Crystals of two elements: Debye temperature and shear modulus

The table lists the Debye temperature and shear modulus of 19 crystals of two elements, all calculated with PBEsol in the unnamed code.

| crystal | structure | elastic Debye temperature (K) | shear modulus (GPa) |
|---|---|---|---|
| PaN | rock salt | 358 | 95.4 |
| W4C3 | Cmmm | 530 | 210.3 |
| MnAl3 | Cu3Au type | 569 | 69.4 |
| In2Rh | I4/mcm | 262 | 42.2 |
| ZrAg | P4/nmm | 311 | 53.7 |
| RhMo3 | Pm-3n | 426 | 107.1 |
| TiTa | Cmmm | 256 | 43.0 |
| W2C | CdI2 type | 448 | 165.5 |
| Mg3Cd | Cu3Au type | 261 | 17.0 |
| Nb3Bi | Pm-3n | 326 | 72.8 |
| LiMg | CsCl type | 442 | 17.2 |
| Si7Pb | Pm | 396 | 42.7 |
| Cu2Mo | P6/mmm | 437 | 91.4 |
| Ta2N | P-31m | 442 | 157.1 |
| HfSi2 | Cmcm | 463 | 102.3 |
| Sc2Se3 | C2/m | 283 | 27.5 |
| AlAg | NiAs type | 280 | 30.9 |
| WC | WC type | 656 | 297.7 |
| In2Se3 | Immm | 207 | 20.4 |

The highest shear modulus in the table, 297.7 GPa, was found for WC. The lowest, 17.0 GPa, was found for Mg3Cd. In most cases, a higher shear modulus went with a higher Debye temperature.

The tendency did not hold for ZrAg and LiMg. ZrAg had a shear modulus of 53.7 GPa and a Debye temperature of 311 K, while LiMg had 17.2 GPa and 442 K, so the higher shear modulus came with the lower Debye temperature. The shear modulus of Mg3Cd, 17.0 GPa, was close to that of LiMg, 17.2 GPa. Their Debye temperatures differed clearly, however: 261 K against 442 K. The 3 crystals that contain carbon had a mean shear modulus of 224.5 GPa, the others one of 61.9 GPa.